**Minimum direct gaps for a set of crystals of two elements: calculated values**

The table below lists the minimum direct gaps of 10 crystals of two elements, calculated with rMGGAC in VASP. The crystal structures used in these calculations had previously been relaxed with r2SCAN+D3(BJ). The mean atomic mass listed in the table is not a result of the calculations but follows directly from the chemical formula.

| crystal | structure | mean atomic mass (u) | minimum direct gap (eV) |
|---|---|---|---|
| As2Se3 | Pnma | 77 | 1.389 |
| BeS | wurtzite | 21 | 6.064 |
| BeS | NiAs type | 21 | 4.608 |
| BeS | P-3m1 | 21 | 5.617 |
| MgTe | R-3m | 76 | 3.469 |
| As2S3 | Pnma | 49 | 1.763 |
| WO2 | R3m | 72 | 1.878 |
| GaTe | C2/m | 99 | 2.073 |
| MoO2 | R3m | 43 | 1.662 |
| BeS | zinc blende | 21 | 6.655 |

Crystals with a larger minimum direct gap tend to have a lower mean atomic mass, although the relation is not strict. One departure from the trend concerns MgTe and MoO2. With a minimum direct gap of 3.469 eV, MgTe lies above MoO2 at 1.662 eV, but its mean atomic mass, 76 u, is higher than that of MoO2, 43 u.

The tendency likewise fails for GaTe relative to As2S3. With values of 2.073 eV and 1.763 eV, the minimum direct gap of GaTe is larger, whereas its mean atomic mass (99 u) is higher than that of As2S3 (49 u). The mean minimum direct gap is 5.736 eV for the 4 crystals that contain beryllium and 2.039 eV for all other crystals in the table.